## Mean nearest-neighbour distance, formation energy, Debye temperature and Poisson's ratio for crystals that contain tantalum

The table lists 9 crystals that contain tantalum with their mean nearest-neighbour distance, formation energy, Debye temperature and Poisson's ratio, calculated with r2SCAN in VASP.

| crystal | structure | mean nearest-neighbour distance (Å) | formation energy (eV/atom) | elastic Debye temperature (K) | Poisson's ratio |
|---|---|---|---|---|---|
| TaPt5 | C2/m | 2.74 | -0.560 | 291 | 0.34 |
| Mg2TaSb3O12 | Cmm2 | 1.99 | -2.308 | 600 | 0.27 |
| TaW | CsCl type | 2.80 | -0.094 | 251 | 0.38 |
| TaN | wurtzite | 1.97 | -0.929 | 359 | 0.36 |
| TaInO4 | P2/c | 1.97 | -2.657 | 443 | 0.32 |
| HfTaGe2 | P4/mmm | 2.65 | -0.298 | 313 | 0.29 |
| TaFeSb | half-Heusler | 2.56 | -0.195 | 375 | 0.28 |
| Ta2WB6 | R-3m | 1.96 | -0.452 | 612 | 0.25 |
| TaRu3 | Cu3Au type | 2.74 | -0.197 | 429 | 0.30 |

The Poisson's ratio of TaW, 0.38, is the highest Poisson's ratio in the table. At the other end stands Ta2WB6 with 0.25. The Poisson's ratio and the Debye temperature tend to move in opposite directions. Against the tendency, the Debye temperature of TaInO4 is higher than that of HfTaGe2 (443 K against 313 K), although TaInO4 has the higher Poisson's ratio (0.32 against 0.29).